Each row holds one of 18 nickel-doped crystals that contain cobalt, with its substitution energy, change in volume per atom and distance to the site's neighbours as calculated by MACE-MPA-0 in MACE 0.3.16.

| crystal | crystal structure | defect | substitution energy (eV) | change in volume (%) | mean distance to neighbours (Å) |
|---|---|---|---|---|---|
| TaCo2Ru | P4/mmm | Ni-doped, cell of 32 atoms | −0.320 | −0.71 | 2.62 |
| HfCo2Sn | Heusler | Ni-doped, cell of 32 atoms | −0.157 | 0.26 | 2.69 |
| Al4CoCu2Ir | Cmm2 | Ni-doped, cell of 32 atoms | −0.079 | 0.19 | 2.75 |
| MnCo2Sn | Heusler | Ni-doped, cell of 32 atoms | −0.077 | 0.26 | 2.60 |
| Co2Cu | P-3m1 | Ni-doped, cell of 27 atoms | −0.071 | 0.03 | 2.51 |
| TiCoSi | P-62m | Ni-doped, cell of 27 atoms | −0.064 | 0.30 | 2.65 |
| YGa5Co | P4/mmm | Ni-doped, cell of 28 atoms | −0.043 | 0.23 | 2.51 |
| AlCo | CsCl type | Ni-doped, cell of 32 atoms | −0.023 | 0.27 | 2.48 |
| CoTe2 | Pnnm | Ni-doped, cell of 24 atoms | 0.019 | 0.71 | 2.62 |
| NbAlCo2 | Heusler | Ni-doped, cell of 32 atoms | 0.047 | 0.32 | 2.57 |
| CoSi2 | fluorite | Ni-doped, cell of 24 atoms | 0.147 | 0.29 | 2.36 |
| FeCo2Si | Heusler | Ni-doped, cell of 32 atoms | 0.224 | −0.34 | 2.45 |
| Fe7Co | Im-3m | Ni-doped, cell of 32 atoms | 0.227 | −0.02 | 2.50 |
| Co23B6 | Fm-3m | Ni-doped, cell of 29 atoms | 0.252 | 0.10 | 2.36 |
| CoWP | Pnma | Ni-doped, cell of 24 atoms | 0.339 | 0.36 | 2.26 |
| Fe2Co3Ge | P-3m1 | Ni-doped, cell of 36 atoms | 0.347 | −0.39 | 2.50 |
| CoPtSi4 | R-3m | Ni-doped, cell of 24 atoms | 0.507 | 0.43 | 2.38 |
| Al2CoRh | P4/mmm | Ni-doped, cell of 32 atoms | 0.893 | −0.74 | 2.51 |

Knowing the change in volume per atom of a crystal here tells little about its distance to the site's neighbours. Ni-doped CoTe2 has the largest change in volume per atom in the table, at 0.71 %, and Ni-doped Al2CoRh has the smallest, at −0.74 %.